For 8 crystals of space group P6_3/mmc, we compute the formation energy, minimum direct gap and mean nearest-neighbour distance with r2SCAN, using GPAW 26.7.0, and collect the results in the table below.

```
crystal  formation energy (eV/atom)  minimum direct gap (eV)  mean nearest-neighbour distance (Å)
BaTiO3                       −3.212                    2.089                                 2.16
LiAlO2                       −2.683                    4.449                                 1.81
AlBiO3                       −2.038                    1.994                                 1.97
CaCuAs                       −0.945                    0.872                                 2.65
CaH2                         −0.604                    2.825                                 2.32
BaH2                         −0.603                    3.176                                 2.70
AgCl                         −0.590                    1.806                                 2.62
K3P                          −0.353                    0.716                                 3.29
```

Of all the crystals here, K3P shows the largest mean nearest-neighbour distance, at 3.29 Å, while LiAlO2 shows the smallest mean nearest-neighbour distance, at 1.81 Å. Most crystals follow one pattern here: the larger the mean nearest-neighbour distance, the higher the formation energy. The trend breaks for BaTiO3 and LiAlO2. Although the mean nearest-neighbour distance of BaTiO3 is larger (2.16 Å, compared with 1.81 Å for LiAlO2), the formation energy of BaTiO3 is lower (−3.212 eV/atom, compared with −2.683 eV/atom).